**Table of density of states near the Fermi level, distance to the site's neighbours and change in volume per atom, point defects in crystals that contain niobium**

The table lists density of states near the Fermi level, distance to the site's neighbours and change in volume per atom for 16 point defects in crystals that contain niobium, calculated with PBEsol in VASP.

```
crystal     crystal structure                      defect  DOS within 0.4 eV of the Fermi level (states/eV per atom)  mean distance to neighbours (Å)  change in volume (%)
ScNbSi4                I4/mmm  Mo-doped, cell of 24 atoms                                                       0.56                            2.631                 -0.86
TaNbCN                   Amm2   W-doped, cell of 24 atoms                                                       0.36                            2.194                 -0.38
Hf2TaNbN4               P-6m2  Na-doped, cell of 32 atoms                                                       0.29                            2.293                 -0.24
Nb2PC                P6_3/mmc  Ta-doped, cell of 32 atoms                                                       0.34                            2.195                 -0.02
Nb2AsP                   Imm2                    11.1% Se                                                       0.27                            2.596                  0.01
BaSrNb2O6               Fm-3m   N-doped, cell of 30 atoms                                                       0.22                            1.958                  0.17
Nb3As                   Pm-3n                      25% Ge                                                       0.82                            2.845                  0.31
NbAlNi2               Heusler  Zr-doped, cell of 32 atoms                                                       0.70                            2.641                  0.84
NbReSi                  P-62m                    16.7% Hf                                                       0.50                            2.811                  0.93
TaNbAl6                  Cmmm  Cd-doped, cell of 32 atoms                                                       0.21                            2.846                  1.04
TiNbAlC                 P-3m1  Hf-doped, cell of 32 atoms                                                       0.35                            2.197                  1.21
Nb3CrMoN5                P3m1                        5% S                                                       0.45                            2.312                  2.24
TiTa2NbCo8               P3m1                    12.5% Al                                                       1.31                            2.371                  2.60
NbN                 NiAs type   S-doped, cell of 36 atoms                                                       0.23                            2.331                  2.66
Zr4Nb2C3N3              P-3m1                     16.7% P                                                       0.32                            2.621                  3.28
TaNbB2                   Amm2                    12.5% Cl                                                       0.39                            2.331                  4.59
```

No clear link between distance to the site's neighbours and change in volume per atom appears in these data. Na-doped Hf2TaNbN4 (2.293 Å) and Nb3CrMoN5 with 5% S (2.312 Å) are close in distance to the site's neighbours, yet their change in volume per atom is -0.24 % and 2.24 %. Change in volume per atom ranges from -0.86 % for Mo-doped ScNbSi4 to 4.59 % for TaNbB2 with 12.5% Cl.